Here are 9 point defects in crystals that contain chromium. For each one the table gives the distance to the site's neighbours and density of states near the Fermi level. These are calculated values, from r2SCAN runs in VASP 6.6.1.

| crystal | crystal structure | defect | mean distance to neighbours (Å) | DOS within 0.4 eV of the Fermi level (states/eV per atom) |
|---|---|---|---|---|
| TiCrB4 | P6/mmm | 6.25% C | 1.6940 | 0.3 |
| CrMoC2 | P6_3/mmc | 12.5% Co | 2.0807 | 0.5 |
| MgCr5Se8 | F-43m | S-doped, cell of 28 atoms | 2.4481 | 0.2 |
| Cr2Se3 | R-3 | 12.5% Co | 2.4757 | 0.3 |
| Cr | bcc | 6.25% Ti | 2.4966 | 0.6 |
| Nb3CrMoN5 | P3m1 | 20% S | 2.5003 | 0.6 |
| Cr3Si | Pm-3n | 25% Zn | 2.5244 | 0.6 |
| Cr3Ir | Pm-3n | 25% Ru | 2.5565 | 1.3 |
| TiCr2 | cubic Laves | Nb-doped, cell of 24 atoms | 2.8680 | 0.6 |

Crystals with a higher density of states near the Fermi level tend to have a larger distance to the site's neighbours as well. The rule is not strict. TiCrB4 with 6.25% C is an exception. Its density of states near the Fermi level is higher than that of S-doped MgCr5Se8 (0.3 states/eV per atom against 0.2 states/eV per atom). Yet its distance to the site's neighbours is smaller: 1.6940 Å against 2.4481 Å. Of all the crystals here, Nb-doped TiCr2 has the largest distance to the site's neighbours: 2.8680 Å. At the other end sits TiCrB4 with 6.25% C, with 1.6940 Å.